**Maximum shift of a host atom, density of states near the Fermi level, defect formation energy and outward shift of the neighbours of point defects in crystals that contain lithium**

Below you'll find 12 point defects in crystals that contain lithium with their maximum shift of a host atom, density of states near the Fermi level, defect formation energy and outward shift of the neighbours. These are calculated values. The method was PBE, run in GPAW 26.7.0.

| crystal | crystal structure | defect | max. shift of a host atom (Å) | DOS within 0.4 eV of the Fermi level (states/eV per atom) | defect formation energy (eV) | mean outward shift of neighbours (Å) |
|---|---|---|---|---|---|---|
| SrLi4 | P6_3/mmc | Sr vacancy, cell of 29 atoms | 0.076 | 0.62 | 1.4 | 0.0 |
| Li | bcc | Li vacancy, cell of 53 atoms | 0.194 | 0.49 | 0.6 | -0.2 |
| Li3In | I4/mmm | Li vacancy (site 1 of 2), cell of 31 atoms | 0.114 | 0.40 | 1.0 | 0.0 |
| LiScSn | half-Heusler | Sc vacancy, cell of 23 atoms | 0.863 | 0.40 | 0.6 | -0.9 |
| Li2Zn | R3m | Li vacancy (site 1 of 2), cell of 26 atoms | 0.095 | 0.39 | 0.6 | 0.0 |
| Li2InPd | F-43m | Li-on-Pd antisite, cell of 32 atoms | 0.044 | 0.37 | 1.0 | 0.0 |
| LiGa3 | R-3m | Ga-on-Li antisite, −1.6% biaxial strain in the (111) plane, cell of 36 atoms | 0.055 | 0.34 | 0.2 | 0.0 |
| Li2AgSn | Heusler | Sn-on-Ag antisite, cell of 32 atoms | 0.056 | 0.34 | 0.0 | 0.1 |
| LiYGa4 | P-6m2 | Y-on-Ga antisite (7-fold site), cell of 36 atoms | 1.258 | 0.28 | 1.6 | 0.3 |
| Li2CdSiGe2 | R3m | Ge-on-Si antisite, cell of 24 atoms | 0.128 | 0.23 | -0.3 | 0.1 |
| NaLiSc2Te4 | P4/mmm | Te vacancy (next to 2 Li and 4 Sc), cell of 31 atoms | 0.251 | 0.22 | 2.5 | 0.2 |
| LiGeB4 | Pmmm | B vacancy (site 2 of 2), cell of 23 atoms | 0.259 | 0.22 | 0.8 | 0.2 |

Outward shift of the neighbours and density of states near the Fermi level mostly move in opposite directions. Where the outward shift of the neighbours is larger, the density of states near the Fermi level is usually lower. Compare the Sr vacancy in SrLi4 with the Sc vacancy in LiScSn. The Sr vacancy in SrLi4 has the larger outward shift of the neighbours of the two, 0.0 Å against -0.9 Å. Its density of states near the Fermi level is still higher, 0.62 states/eV per atom against 0.40 states/eV per atom.